### Films that contain oxygen, surface energy and maximum atomic spin moment

For 14 films that contain oxygen I computed the surface energy and maximum atomic spin moment using r2SCAN as implemented in the unnamed plane-wave code. The values are collected below.

| crystal | crystal structure | film | surface energy (J/m²) | max. spin moment of an atom (μB) |
|---|---|---|---|---|
| Nb2Cu3O8(001) | P-1 | 11.5 Å | 1.014 | 0.68 |
| BaY2NiO5(100) | Immm | 7.5 Å | 1.301 | 1.63 |
| TiRuO4(010) | Cmmm | 13.2 Å | 0.678 | 1.12 |
| Nb2VWO8(010) | Cmm2 | 3.4 Å | 1.095 | 1.96 |
| Sr2FeCuSO3(100) | P4/nmm | 5.8 Å | 0.937 | 3.90 |
| MoO2(311) | fluorite | 8.9 Å | 2.108 | 1.43 |
| NiWO4(010) | P2/c | 16.9 Å | 1.110 | 1.68 |
| Sr2CoCu2S2O2(100) | I4/mmm | 3.8 Å | 0.742 | 2.28 |
| Sr2VO4(001) | I4/mmm | 18.8 Å | 0.728 | 0.81 |
| CrIn2TeO8(010) | Cmmm | 10.3 Å | 0.715 | 1.90 |
| La2CoCuO6(11-20) | R-3 | 5.5 Å | 0.890 | 2.04 |
| Mg4VO5(001) | I4/m | 6.4 Å | 1.139 | 2.39 |
| VO2(101) | P4_2/mnm | 9.5 Å | 0.971 | 1.29 |
| NbVO4(110) | I4_1md | 7.0 Å | 1.147 | 1.47 |

Of all entries, Sr2FeCuSO3(100) comes out with the largest maximum atomic spin moment (3.90 μB), while Nb2Cu3O8(001) has the smallest (0.68 μB). In this set the surface energy does not follow the maximum atomic spin moment in any clear way. Mean maximum atomic spin moment: 2.33 μB over the 3 crystals that contain strontium, 1.60 μB over the rest.